The table gives net spin moment per atom, formation energy and volume per atom for 8 crystals that contain manganese, calculated with r2SCAN+rVV10 in the unnamed code.

| crystal | net moment per atom (μB) | formation energy (eV/atom) | volume per atom (Å³) |
|---|---|---|---|
| MgMnSe2 (P-4m2) | 0.0 | -1.187 | 25.324 |
| MgMnS2 (P-4m2) | 0.0 | -1.437 | 21.795 |
| MnRu5Sn6 (C2/m) | 0.5 | -0.108 | 19.464 |
| MnCd2Re5Ge4 (Cmmm) | 0.3 | 0.322 | 17.676 |
| MnIn2F4 (I4/mmm) | 0.7 | -2.202 | 16.889 |
| Mn6AlNi (Pm-3) | 2.8 | 0.051 | 14.238 |
| MnNi4Ge3 (Im-3m) | 0.6 | -0.160 | 12.086 |
| MnAl2FeF10 (C2/m) | 0.6 | -3.350 | 11.820 |

Crystals with a larger net spin moment per atom mostly have a smaller volume per atom. One exception: Mn6AlNi has a larger net spin moment per atom than MnAl2FeF10, 2.8 μB against 0.6 μB, but a larger volume per atom, 14.238 Å³ against 11.820 Å³. The smallest volume per atom is that of MnAl2FeF10, 11.820 Å³. The largest is that of MgMnSe2, 25.324 Å³.